## Sulfur interstitials: defect formation energy and gap between filled and empty levels

The table below lists defect formation energy and gap between filled and empty levels for 10 sulfur interstitials, calculated with LDA in CP2K.

```json
[
  {"crystal": "TiSnS4", "crystal structure": "P3m1", "defect": "S interstitial, cell of 25 atoms", "defect formation energy (eV)": 0.544, "gap between filled and empty levels (eV)": 0.39},
  {"crystal": "Sb4Se3S3", "crystal structure": "Pm", "defect": "S interstitial, cell of 41 atoms", "defect formation energy (eV)": 0.713, "gap between filled and empty levels (eV)": 0.73},
  {"crystal": "Cd5Te2SeS2", "crystal structure": "R3m", "defect": "S interstitial, cell of 31 atoms", "defect formation energy (eV)": 0.825, "gap between filled and empty levels (eV)": 0.13},
  {"crystal": "CuBiSCl2", "crystal structure": "Cmcm", "defect": "S interstitial, cell of 31 atoms", "defect formation energy (eV)": 1.034, "gap between filled and empty levels (eV)": 0.67},
  {"crystal": "Sn2SeS3", "crystal structure": "C2/m", "defect": "S interstitial, cell of 25 atoms", "defect formation energy (eV)": 1.258, "gap between filled and empty levels (eV)": 0.25},
  {"crystal": "CdHg2S3", "crystal structure": "P3m1", "defect": "S interstitial, cell of 25 atoms", "defect formation energy (eV)": 1.295, "gap between filled and empty levels (eV)": 0.32},
  {"crystal": "Mo2TeS3", "crystal structure": "P3m1", "defect": "S interstitial, cell of 25 atoms", "defect formation energy (eV)": 1.374, "gap between filled and empty levels (eV)": 0.00},
  {"crystal": "MgZn2S3", "crystal structure": "P3m1", "defect": "S interstitial, cell of 25 atoms", "defect formation energy (eV)": 1.813, "gap between filled and empty levels (eV)": 1.89},
  {"crystal": "SnS2", "crystal structure": "CdI2 type", "defect": "S interstitial, +1% biaxial strain in the (0001) plane, cell of 28 atoms", "defect formation energy (eV)": 2.063, "gap between filled and empty levels (eV)": 0.36},
  {"crystal": "MoS2", "crystal structure": "P6_3/mmc", "defect": "S interstitial, +0.75% biaxial strain in the (0001) plane, cell of 25 atoms", "defect formation energy (eV)": 4.191, "gap between filled and empty levels (eV)": 0.17}
]
```

The largest gap between filled and empty levels in the table belongs to the S interstitial in MgZn2S3 at 1.89 eV, the smallest to the S interstitial in Mo2TeS3 at 0.00 eV. In this table, gap between filled and empty levels and defect formation energy show no clear relation.